These are my PBE results from Quantum ESPRESSO for 17 crystals of three elements, listing the density of states near the Fermi level and volume per atom of each.

```
crystal   structure  DOS within 0.2 eV of the Fermi level (states/eV per atom)  volume per atom (Å³)
ZrWN2         P-3m1                                                      0.290                 11.19
ZrHfMo4       F-43m                                                      0.546                 18.17
Si3Ge4Pb       P3m1                                                      0.150                 24.39
ZrWN2          Pmma                                                      0.305                 11.19
AlCu2Au     Heusler                                                      0.267                 14.14
TaMoN2        P-3m1                                                      0.402                 10.47
Li2AuBi       F-43m                                                      0.130                 19.62
TiCu2Mo      Pmn2_1                                                      1.125                 14.03
AuSn2Sb       P-3m1                                                      0.476                 27.45
Mn2FeIr     Heusler                                                      0.949                 12.65
SiGe2Sn        P3m1                                                      0.080                 25.79
InAuSb2         R3m                                                      0.663                 33.03
TiSiGe         Imm2                                                      0.525                 15.28
HgSnSe2        R-3m                                                      0.404                 25.82
In3CoCu        P3m1                                                      0.413                 18.67
ZrW3N4         P3m1                                                      0.601                 12.68
ScZr3Si4       Imm2                                                      0.448                 17.77
```

TiCu2Mo has the highest density of states near the Fermi level in the table at 1.125 states/eV per atom, and SiGe2Sn has the lowest density of states near the Fermi level at 0.080 states/eV per atom. I can't see any clear relation between the volume per atom and the density of states near the Fermi level in this table. Taking only the 3 crystals that contain molybdenum, the average density of states near the Fermi level is 0.691 states/eV per atom. The remaining crystals average 0.407 states/eV per atom. The volume per atom of AlCu2Au (14.14 Å³) is very close to that of TiCu2Mo (14.03 Å³). Their density of states near the Fermi level is not: I get 0.267 states/eV per atom and 1.125 states/eV per atom.

Because PBE usually overestimates volumes slightly, the densities here are likely a little low.